The table lists the minimum optical phonon frequency, Young's modulus and elastic constant C11 of 11 crystals of space group R3m, as calculated with PBEsol+D3 in SIESTA 5.4.2.

```
crystal    min. optical phonon at Γ (cm⁻¹)  Young's modulus (GPa)  C11 (GPa)
MgGaInSe4                               19                     30      77.49
ZnSnSe2                                 36                     42      71.21
ZnCd3SeS3                               44                     51     105.28
AlTlAsP                                 45                     80     114.89
MgZnSe2                                 50                     49      87.85
CdZnS2                                  53                     64     110.53
Al2TeSe                                 54                     46      81.18
Mg2Zn3O5                                56                    101     216.07
AgBiPCl                                 70                     47      98.12
ZnSiN2                                 149                    216     331.38
SiSnC2                                 170                    290     345.18
```

The highest minimum optical phonon frequency in the table is found for SiSnC2 (170 cm⁻¹), the lowest for MgGaInSe4 (19 cm⁻¹). Crystals with a higher elastic constant C11 tend to have a higher minimum optical phonon frequency as well. Against this trend, the minimum optical phonon frequency of ZnCd3SeS3 (44 cm⁻¹) is lower than that of Al2TeSe (54 cm⁻¹), even though the elastic constant C11 of ZnCd3SeS3 (105.28 GPa) is higher than that of Al2TeSe (81.18 GPa). For AlTlAsP relative to AgBiPCl, too, the tendency is not observed. With 114.89 GPa against 98.12 GPa, the elastic constant C11 of AlTlAsP is higher, whereas its minimum optical phonon frequency of 45 cm⁻¹ is lower than the value of 70 cm⁻¹ found for AgBiPCl. When the 5 crystals that contain selenium are taken separately, their mean minimum optical phonon frequency is 41 cm⁻¹, against 90 cm⁻¹ for all others.